# Change in volume per atom and distance to the site's neighbours of point defects in crystals that contain copper, calculated values

Calculated values of the change in volume per atom and distance to the site's neighbours are reported here for 10 point defects in crystals that contain copper. All calculations used r2SCAN as implemented in the unnamed code.

| crystal | crystal structure | defect | change in volume (%) | mean distance to neighbours (Å) |
|---|---|---|---|---|
| Cu3N | ReO3 type | Si-doped, cell of 32 atoms | -0.16 | 2.322 |
| GaCuHg2Se4 | I-42m | Cd-doped, cell of 32 atoms | -0.12 | 2.647 |
| YCuO2 | R-3m | Hf-doped, cell of 28 atoms | -1.90 | 2.112 |
| ZnCu2SiSe4 | Pmn2_1 | Ge-doped, cell of 32 atoms | 0.78 | 2.396 |
| GaCuS2 | Cm | I-doped, −1% biaxial strain in the (10-10) plane, cell of 32 atoms | 3.55 | 2.735 |
| CuAu | P4/mmm | Zn-doped, cell of 32 atoms | 0.40 | 2.768 |
| SrCuO2 | P4/mmm | 25% Sb | 5.75 | 2.062 |
| CaCuP | P6_3/mmc | Au-doped, cell of 24 atoms | 1.82 | 2.445 |
| Al2Cu | I4/mcm | 12.5% Nb | 4.20 | 2.659 |
| Mg2InCuS4 | I-42m | Mn-doped, cell of 32 atoms | 1.93 | 2.401 |

Within this set, the distance to the site's neighbours shows no consistent dependence on the change in volume per atom. In terms of change in volume per atom, SrCuO2 with 25% Sb (5.75 %) and Hf-doped YCuO2 (-1.90 %) mark the two ends of the range.